Below are 10 sheets that contain arsenic. Their minimum direct gap, ionisation energy and electron affinity were calculated using HSE06@PBE as implemented in GPAW. All structures were relaxed with r2SCAN+D3(BJ) before these calculations.

| crystal | form | minimum direct gap (eV) | ionisation energy (eV) | electron affinity (eV) |
|---|---|---|---|---|
| As2O3 | single layer | 5.59 | 6.82 | 1.472 |
| SbAsO4 | single layer | 5.15 | 7.53 | 2.397 |
| As2S3 | single layer | 3.33 | 6.47 | 3.295 |
| B2AsN | 2 layers | 2.45 | 5.82 | 3.363 |
| GeAs | 2 layers | 1.61 | 5.10 | 3.611 |
| GeAsSe | 3 layers | 2.59 | 6.11 | 3.623 |
| AsPO4 | 2 layers | 6.13 | 10.08 | 3.959 |
| AsPTe3 | 3 layers | 0.85 | 4.67 | 4.017 |
| As2Te3 | 2 layers | 0.97 | 4.91 | 4.029 |
| As2Se3 | 2 layers | 1.26 | 5.39 | 4.210 |

Crystals with a higher ionisation energy tend to have a larger minimum direct gap as well. The tendency does not hold for SbAsO4 against As2O3: the ionisation energy is higher for SbAsO4 (7.53 eV against 6.82 eV), whereas its minimum direct gap is smaller (5.15 eV against 5.59 eV). AsPO4 has the largest minimum direct gap in the table (6.13 eV), and AsPTe3 the smallest minimum direct gap (0.85 eV).